For this exercise we took 9 crystals of space group C2/m that contain sulfur and calculated their Debye temperature, density and longitudinal speed of sound with PET-OMat-S, using UPET. The results are in the table.

```
crystal	elastic Debye temperature (K)	density (g/cm³)	longitudinal speed of sound (km/s)
Ca5SeS4	412.5	2.8	5.99
Ba5SeS4	236.4	4.3	4.06
Pt2WSnS8	234.7	5.9	3.52
CdPb5S6	196.6	7.1	3.42
MnCdS2	252.2	5.0	4.49
Sr3Nb2S7	301.6	3.9	5.23
Co2NiSn2S2	336.3	7.1	4.65
LiFeS2	409.6	3.7	5.82
ZrWSn2Se4S4	209.6	5.1	3.25
```

Of all the crystals, Ca5SeS4 had the highest longitudinal speed of sound (5.99 km/s), while ZrWSn2Se4S4 had the lowest (3.25 km/s). As a rule, a higher longitudinal speed of sound went along with a higher Debye temperature in this table. The rule was a tendency, and it had exceptions. The trend breaks for CdPb5S6 and ZrWSn2Se4S4. Although the longitudinal speed of sound of CdPb5S6 is higher (3.42 km/s, compared with 3.25 km/s for ZrWSn2Se4S4), the Debye temperature of CdPb5S6 is lower (196.6 K, compared with 209.6 K). The mean longitudinal speed of sound was 3.81 km/s for the 3 crystals that contain tin and 4.83 km/s for all the others.